The table below lists the density and volume per atom of 7 elemental crystals. All values were calculated with BLYP+D3(BJ) in VASP 6.6.1.

| crystal | structure | density (g/cm³) | volume per atom (Å³) |
|---|---|---|---|
| Sn | P-1 | 7.16 | 27.5 |
| I | Cmce | 5.34 | 39.4 |
| Os | fcc | 21.91 | 14.4 |
| Sb | fcc | 7.50 | 27.0 |
| Br | Cmce | 4.36 | 30.4 |
| C | P6/mmm | 2.19 | 9.1 |
| Al | fcc | 2.88 | 15.5 |

Within this table, the volume per atom and the density show no clear relation to each other. The density of a crystal equals its mean atomic mass divided by its volume per atom. With the mass in u and the volume in Å³, multiplication by 1.6605 gives the density in g/cm³. The values of the density span the interval between 2.19 g/cm³, found for C, and 21.91 g/cm³, found for Os.